Data on maximum atomic spin moment and maximum gap near the Fermi level for point defects in crystals that contain nitrogen

For 9 point defects in crystals that contain nitrogen, the maximum atomic spin moment and maximum gap near the Fermi level were calculated with PW91 using GPAW 26.7.0 and are given below. These calculations start from structures relaxed with PBE.

<table>
<tr><th>crystal</th><th>crystal structure</th><th>defect</th><th>max. spin moment of an atom (μB)</th><th>max. gap near the Fermi level (eV)</th></tr>
<tr><td>Si3N4</td><td>I-43d</td><td>In-doped, cell of 28 atoms</td><td>0.042</td><td>3.64</td></tr>
<tr><td>SiGe5N8</td><td>Pm</td><td>Ge vacancy (site 1 of 5), cell of 27 atoms</td><td>0.376</td><td>1.44</td></tr>
<tr><td>Al3Ga2InN6</td><td>Cm</td><td>Ga vacancy (site 2 of 2), cell of 35 atoms</td><td>0.219</td><td>1.36</td></tr>
<tr><td>Si4GeSnN8</td><td>Pm</td><td>Si vacancy (site 4 of 4), cell of 27 atoms</td><td>0.366</td><td>1.36</td></tr>
<tr><td>Zr2BrN2Cl</td><td>–</td><td>V-doped, sheet, cell of 24 atoms</td><td>0.797</td><td>1.22</td></tr>
<tr><td>AlGa2N3</td><td>P6_3mc</td><td>Pb-doped, cell of 36 atoms</td><td>0.124</td><td>1.18</td></tr>
<tr><td>Al3GaB2N6</td><td>Cm</td><td>Al interstitial, cell of 37 atoms</td><td>0.078</td><td>1.13</td></tr>
<tr><td>Ga3AlN4</td><td>Cm</td><td>Ga vacancy (site 3 of 6), cell of 31 atoms</td><td>0.259</td><td>0.95</td></tr>
<tr><td>GaAlN2</td><td>P-4m2</td><td>Si-doped, cell of 32 atoms</td><td>0.200</td><td>0.78</td></tr>
</table>

Among these crystals, the maximum atomic spin moment of V-doped Zr2BrN2Cl is largest, at 0.797 μB. That of In-doped Si3N4 is smallest, at 0.042 μB. Knowing the maximum atomic spin moment of a crystal in this table says little about its maximum gap near the Fermi level. Averaged over the 5 crystals that contain gallium, the maximum atomic spin moment is 0.176 μB. The remaining crystals average 0.395 μB.